**Crystals that contain germanium: mean nearest-neighbour distance, formation energy and density from calculation**

This table gathers mean nearest-neighbour distance, formation energy and density for 12 crystals that contain germanium. All of them came from PBE calculations run in GPAW.

| crystal | mean nearest-neighbour distance (Å) | formation energy (eV/atom) | density (g/cm³) |
|---|---|---|---|
| LuAuGe (P6_3mc) | 2.7510 | −0.7523 | 12.02 |
| W3Si5Ge (Cm) | 2.6181 | −0.2519 | 10.08 |
| GeSnPb4C2 (P3m1) | 2.4646 | 0.8966 | 8.31 |
| AlFe3Mo3Ge (Pm) | 2.5942 | 0.0030 | 8.26 |
| GeSnBi4Te8 (C2/m) | 3.0657 | −0.0427 | 7.42 |
| CeYCu4Si2Ge2 (P4mm) | 2.5422 | −0.5464 | 6.76 |
| GeSn2Te3 (P-3m1) | 3.1076 | −0.2060 | 6.25 |
| ZrTi3Si2Ge2 (Pmm2) | 2.6449 | −0.4854 | 5.51 |
| Si2Ge4Sn3C (Cm) | 2.3671 | 0.2801 | 5.04 |
| Si5Ge6Sn (Cm) | 2.4400 | 0.0532 | 4.14 |
| Ti3AlGe (Pm-3m) | 2.5303 | 0.2566 | 3.96 |
| Si14GeSn (Amm2) | 2.3819 | 0.0407 | 2.82 |

No crystal in the table exceeded the formation energy of GeSnPb4C2, which came to 0.8966 eV/atom, and none fell below the −0.7523 eV/atom of LuAuGe. Crystals with a higher formation energy mostly had a smaller mean nearest-neighbour distance. The tendency did not hold for GeSnBi4Te8 and CeYCu4Si2Ge2. Although GeSnBi4Te8 had the higher formation energy, −0.0427 eV/atom against −0.5464 eV/atom, its mean nearest-neighbour distance was larger (3.0657 Å against 2.5422 Å). A similar departure appeared when GeSnPb4C2 was set beside Si14GeSn. Although the formation energy of GeSnPb4C2 was higher, at 0.8966 eV/atom to 0.0407 eV/atom, its mean nearest-neighbour distance was larger, at 2.4646 Å against 2.3819 Å. The mean formation energy was 0.1703 eV/atom for the 6 crystals that contain tin and −0.2961 eV/atom for the remainder.

Not all of these crystals were necessarily makeable, and calculations like these could not tell. Some existed only on paper.